# Table of effective hole mass and mean nearest-neighbour distance for a set of crystals of space group Cc

The table below lists the effective hole mass and mean nearest-neighbour distance of 7 crystals of space group Cc, all calculated with PBE in VASP 6.6.1.

| crystal | hole mass (mₑ) | mean nearest-neighbour distance (Å) |
|---|---|---|
| Cs5KZnSe4 | 1.5 | 3.1011 |
| Zr2N2O | 1.1 | 2.0680 |
| ScInTe3 | 0.8 | 2.8305 |
| Au2BiSbS4 | 0.7 | 2.3942 |
| AlAgSeS | 0.5 | 2.3845 |
| Al3As2P | 0.3 | 2.4195 |
| Si2Ge3Sn | 0.1 | 2.4566 |

Sorting by mean nearest-neighbour distance leaves the effective hole mass without a clear pattern. The largest effective hole mass belongs to Cs5KZnSe4 and the smallest effective hole mass to Si2Ge3Sn, with 1.5 mₑ and 0.1 mₑ respectively.